# Calculated densities of states near the Fermi level of crystals of three elements

For 11 crystals of three elements, the densities of states near the Fermi level given here were calculated with HSE06, using VASP. The calculations start from structures that had been relaxed beforehand with PBEsol. The mean atomic mass is not a result of the calculations but follows directly from the formula.

```
crystal           DOS within 0.2 eV of the Fermi level (states/eV per atom)  mean atomic mass (u)
In4Bi3Sb (I4mm)                                                        0.18                   151
Ga4Bi3Sb (I4mm)                                                        0.18                   128
BaHgP (P6_3/mmc)                                                       0.71                   123
Al4Bi3Sb (I4mm)                                                        0.15                   107
Ag3BiSe4 (C2/m)                                                        0.30                   106
Co2NiPt (P4/mmm)                                                       0.25                    93
BiSbS3 (C2/m)                                                          0.12                    85
FeNiSb (P-62m)                                                         0.20                    79
ZrGa5Co (P4/mmm)                                                       0.27                    71
TiAlCu6 (Pmm2)                                                         0.23                    57
ZnGeH6 (R-3)                                                           0.09                    18
```

Among these crystals, BaHgP has the highest density of states near the Fermi level, at 0.71 states/eV per atom, and ZnGeH6 the lowest, at 0.09 states/eV per atom. No clear connection between the density of states near the Fermi level and the mean atomic mass can be seen among these crystals.